Below: mean nearest-neighbour distance, ionisation energy and minimum direct gap for 17 films that contain nitrogen, as calculated with PBE in VASP.

| crystal | crystal structure | film | mean nearest-neighbour distance (Å) | ionisation energy (eV) | minimum direct gap (eV) |
|---|---|---|---|---|---|
| Sc2InN3(10-10) | P-3m1 | 8.4 Å | 2.10 | 3.73 | 0.32 |
| Al3As2N(100) | I-4m2 | 7.5 Å | 2.17 | 4.68 | 0.47 |
| GaInAsN(11-20) | P3m1 | 5.7 Å | 2.10 | 5.12 | 0.70 |
| YScInN3(110) | – | 10 Å, Y at the surface | 2.26 | 3.71 | 0.72 |
| AlIn2N3(100) | – | 10 Å, In at the surface | 1.98 | 5.16 | 0.78 |
| Ca3BN3(110) | P4/mmm | 10.1 Å | 1.89 | 2.81 | 0.80 |
| Sc2GaN3(010) | Immm | 9.0 Å | 2.17 | 4.05 | 1.03 |
| GaN(110) | zinc blende | 9.7 Å | 1.92 | 5.76 | 1.53 |
| MgSiN2(11-20) | P3m1 | 4.7 Å | 1.77 | 5.11 | 1.53 |
| ScGaN2(010) | Pmmn | 9.0 Å | 2.15 | 4.18 | 1.85 |
| GeSnN2(010) | Ima2 | 7.8 Å | 1.92 | 4.63 | 1.89 |
| ZrSiN2O(010) | Cc | 5.7 Å | 1.71 | 6.20 | 2.46 |
| GaAl3N4(010) | Cm | 6.3 Å | 1.84 | 5.83 | 2.46 |
| Al2PN(11-20) | P3m1 | 3.5 Å | 1.92 | 5.69 | 2.71 |
| LaNO4(110) | I4_1/amd | 10.0 Å | 1.57 | 6.09 | 3.12 |
| AlN(0001) | P6_3/mmc | 10.5 Å | 1.91 | 5.34 | 3.48 |
| Si2CN4(100) | Aea2 | 11.1 Å | 1.49 | 6.57 | 3.77 |

The table showed a tendency for the mean nearest-neighbour distance to be smaller in crystals whose minimum direct gap was larger. Al2PN(11-20) and MgSiN2(11-20) were one exception. Although Al2PN(11-20) had the larger minimum direct gap (2.71 eV, against 1.53 eV for MgSiN2(11-20)), its mean nearest-neighbour distance of 1.92 Å was larger than the 1.77 Å of MgSiN2(11-20). For ScGaN2(010) and Ca3BN3(110) the tendency did not hold either. The minimum direct gap was 1.85 eV for ScGaN2(010) and 0.80 eV for Ca3BN3(110), so the minimum direct gap of ScGaN2(010) was larger. The mean nearest-neighbour distance was 2.15 Å for ScGaN2(010) and 1.89 Å for Ca3BN3(110), so the mean nearest-neighbour distance of ScGaN2(010) was larger. The largest mean nearest-neighbour distance in the table was found for YScInN3(110), at 2.26 Å. The smallest mean nearest-neighbour distance was that of Si2CN4(100), at 1.49 Å.